# Films with (100) faces: minimum direct gap and ionisation energy

We report calculated minimum direct gap and ionisation energy for 14 films with (100) faces. Calculations used PBEsol in GPAW 26.7.0. All structures had been relaxed with PBE prior to these calculations.

| crystal | crystal structure | film | minimum direct gap (eV) | ionisation energy (eV) |
|---|---|---|---|---|
| SiGeO4(100) | P-42_1m | 8.7 Å | 2.8 | 8.4 |
| CdSO4(100) | Pmn2_1 | 9.9 Å | 2.8 | 7.5 |
| ZrTiO4(100) | I-4m2 | 3.9 Å | 3.8 | 7.2 |
| Al2O3(100) | C2/m | 11.6 Å | 4.4 | 7.0 |
| LiAg3Cl4(100) | C2/m | 6.4 Å | 1.9 | 5.9 |
| In2SeS(100) | Pmn2_1 | 8.2 Å | 1.3 | 5.7 |
| AlGa4P5(100) | Imm2 | 7.8 Å | 1.3 | 5.5 |
| Ga4InP5(100) | Imm2 | 7.9 Å | 1.3 | 5.4 |
| GaIn2N3(100) | Cmc2_1 | 10.4 Å | 0.5 | 5.3 |
| Al2GaAs3(100) | – | 10 Å, As at the surface | 1.2 | 5.2 |
| Al6Sb2AsP3(100) | C2 | 18.4 Å | 0.7 | 5.2 |
| NaLiC2(100) | Imm2 | 6.1 Å | 3.3 | 5.0 |
| SiGe6(100) | C2/m | 16.3 Å, H-capped | 0.7 | 4.4 |
| SrSnN2(100) | P4/nmm | 8.0 Å | 0.2 | 3.8 |

The ionisation energy ranges from 3.8 eV for SrSnN2(100) to 8.4 eV for SiGeO4(100). The data show a general trend of ionisation energy rising with minimum direct gap. For NaLiC2(100) and In2SeS(100) the trend does not hold: NaLiC2(100) has the larger minimum direct gap (3.3 eV, 1.3 eV for In2SeS(100)), and its ionisation energy of 5.0 eV is lower than the 5.7 eV of In2SeS(100). The ionisation energy averages 7.5 eV over the 4 entries that contain oxygen and 5.1 eV over all other entries.